**Results: density and band gap of crystals of the WC type**

The table below lists the density and band gap of 9 crystals of the WC type, as calculated with PBE in the unnamed plane-wave code.

| crystal | density (g/cm³) | band gap (eV) |
|---|---|---|
| CsCu | 3.23 | 1.2 |
| CdP | 6.18 | 0.0 |
| MgO | 3.34 | 3.0 |
| CsC | 3.08 | 0.7 |
| InOs | 14.57 | 0.0 |
| MgS | 2.51 | 1.3 |
| WBi | 15.47 | 0.0 |
| MgSe | 3.92 | 0.5 |
| MnAs | 7.40 | 0.0 |

When the crystals are compared in pairs, the one with the larger band gap usually has the lower density. This does not hold for MgO compared with CsC. With a larger band gap, 3.0 eV versus 0.7 eV, MgO nonetheless has a higher density, 3.34 g/cm³ versus 3.08 g/cm³. A steady decrease of the band gap is observed on going down the group in MgO 3.0 eV, MgS 1.3 eV, MgSe 0.5 eV.